**Density of states near the Fermi level and Fermi velocity of crystals of space group P-4m2**

The table below lists the density of states near the Fermi level and Fermi velocity of 11 crystals of space group P-4m2, all calculated with LDA in Quantum ESPRESSO 7.5.

| crystal | DOS within 0.2 eV of the Fermi level (states/eV per atom) | mean Fermi velocity (×10⁵ m/s) |
|---|---|---|
| MnFeSe2 | 0.88 | 2.1 |
| FeNiSe2 | 0.97 | 2.5 |
| BeCuS2 | 0.51 | 3.2 |
| NbSiC2 | 0.65 | 3.4 |
| Cu2NF | 0.31 | 3.7 |
| MoSiC2 | 0.67 | 3.8 |
| BeSnS2 | 0.29 | 3.9 |
| GaSbN2 | 0.39 | 4.2 |
| Si2GeC | 0.20 | 5.0 |
| Al2AsN | 0.24 | 5.1 |
| Tl2BiSb | 0.18 | 6.0 |

Taken as a whole, the entries with a higher density of states near the Fermi level show a lower Fermi velocity in most cases. One departure concerns MoSiC2 and BeCuS2. The density of states near the Fermi level is 0.67 states/eV per atom for MoSiC2 and 0.51 states/eV per atom for BeCuS2, while the Fermi velocity is 3.8 ×10⁵ m/s and 3.2 ×10⁵ m/s respectively, so the Fermi velocity of MoSiC2 is higher despite the higher density of states near the Fermi level. Of all entries, Tl2BiSb shows the highest Fermi velocity (6.0 ×10⁵ m/s). At the other end stands MnFeSe2, with 2.1 ×10⁵ m/s.